Calculated Debye temperature, Young's modulus, Poisson's ratio and maximum zone-centre phonon frequency without LO shift of crystals that contain gallium

For 14 crystals that contain gallium, the table gives the Debye temperature, Young's modulus, Poisson's ratio and maximum zone-centre phonon frequency without LO shift as obtained from PET-OMAD-S calculations carried out with UPET 0.3.1.

```
crystal      structure  elastic Debye temperature (K)  Young's modulus (GPa)  Poisson's ratio  max. phonon at Γ, no LO shift (cm⁻¹)
GaIn2Sb2As        Imm2                         207.83                  55.54            0.296                                 213.1
Ga2InAs3          Imm2                         270.29                  77.61            0.280                                 251.9
Al3Ga3Sb5As       P3m1                         262.13                  70.66            0.270                                 346.0
AlGa2SbAs2       I-4m2                         294.89                  83.42            0.261                                 349.7
Al2Ga2InAs5        R3m                         301.94                  83.37            0.277                                 359.0
Al2GaAs2P           Cm                         371.36                  96.23            0.274                                 410.0
AlGa2In2P5         R3m                         350.97                  93.45            0.285                                 433.2
Sc2AlGaN4         C2/m                         768.65                 318.62            0.265                                 654.8
ZnGa2SnN4           Pm                         507.00                 203.98            0.284                                 677.3
Ba2TaGaO6       P4/mmm                         491.81                 240.24            0.238                                 691.3
GaB2P3            P3m1                         570.71                 160.29            0.283                                 745.7
TaGaC2            P3m1                         343.91                 137.33            0.357                                 772.4
V2GaBiO8           P-1                         381.88                 106.96            0.295                                 878.0
BaGaSiH           P3m1                         328.43                  86.88            0.206                                1114.6
```

Of the crystals listed, TaGaC2 has the highest Poisson's ratio, 0.357, and BaGaSiH the lowest, 0.206. The Poisson's ratio does not follow the Young's modulus in any recognisable way here.